## Band gaps of crystals that contain oxygen

For 12 crystals that contain oxygen, the band gaps were calculated with WC using FLEUR. The results are collected in the following table. The underlying structures are those obtained from an earlier relaxation with PBEsol. The mean atomic mass in the table is not a calculated result but follows directly from the chemical formula.

```
crystal             mean atomic mass (u)  band gap (eV)
Li8PbO6 (R-3)                         24           2.54
MgAl4CdO8 (F-43m)                     27           3.56
NbV3O8 (Cmmm)                         31           0.00
YAlO3 (R-3c)                          33           5.06
ZnAlInO4 (R3m)                        39           1.80
YOF (R-3m)                            41           4.97
TaVO4 (Cmmm)                          49           0.00
La2AlRuO6 (P4/mmm)                    50           0.00
AlGaIn2S5O (Cm)                       50           0.67
CaHf2SnO6 (P4/mmm)                    61           2.80
LuFePO (P4/nmm)                       69           0.00
HfO2 (Pca2_1)                         70           4.37
```

Comparing the columns for band gap and mean atomic mass reveals no consistent trend.